The table below lists the band gap, electron affinity and ionisation energy of 11 films with (001) faces, calculated with HSE06@PBE in GPAW. All calculations start from structures that had already been relaxed with PBE.

```
crystal        crystal structure                     film  band gap (eV)  electron affinity (eV)  ionisation energy (eV)
BaSiN2(001)                 Cmce                    7.7 Å           2.69                   1.112                   3.801
SrO(001)               rock salt                    7.8 Å           3.73                   1.120                   4.852
SiGe2(001)                  Cmcm          6.6 Å, H-capped           1.38                   3.506                   4.888
Si(001)                  diamond         10.9 Å, H-capped           1.84                   3.525                   5.361
CsGaS2(001)                 C2/c                   13.8 Å           3.68                   2.322                   6.001
HfO2(001)                 rutile                    8.1 Å           4.77                   1.703                   6.476
Na3AsS4(001)             P-42_1c                   18.0 Å           2.72                   3.916                   6.637
Zr5Se2O8(001)                  –  14 Å, Se at the surface           3.01                   3.771                   6.780
SiO2(001)               P4_2/mnm                    8.1 Å           4.40                   3.874                   8.275
MgTa2O6(001)            P4_2/mnm                    4.6 Å           3.65                   5.180                   8.828
CaWO4(001)                I4_1/a                   11.5 Å           5.79                   3.049                   8.838
```

Of all the crystals listed, MgTa2O6(001) comes out with the largest electron affinity (5.180 eV), while BaSiN2(001) has the smallest (1.112 eV). Crystals with a higher ionisation energy mostly have a larger electron affinity as well. CaWO4(001) and Na3AsS4(001) go against this: CaWO4(001) has an ionisation energy of 8.838 eV and Na3AsS4(001) one of 6.637 eV, but the electron affinity is 3.049 eV for CaWO4(001) and 3.916 eV for Na3AsS4(001), so that of CaWO4(001) is smaller. With an ionisation energy of 8.828 eV, MgTa2O6(001) is very close to CaWO4(001) at 8.838 eV. In electron affinity, however, the two are well apart, at 5.180 eV and 3.049 eV.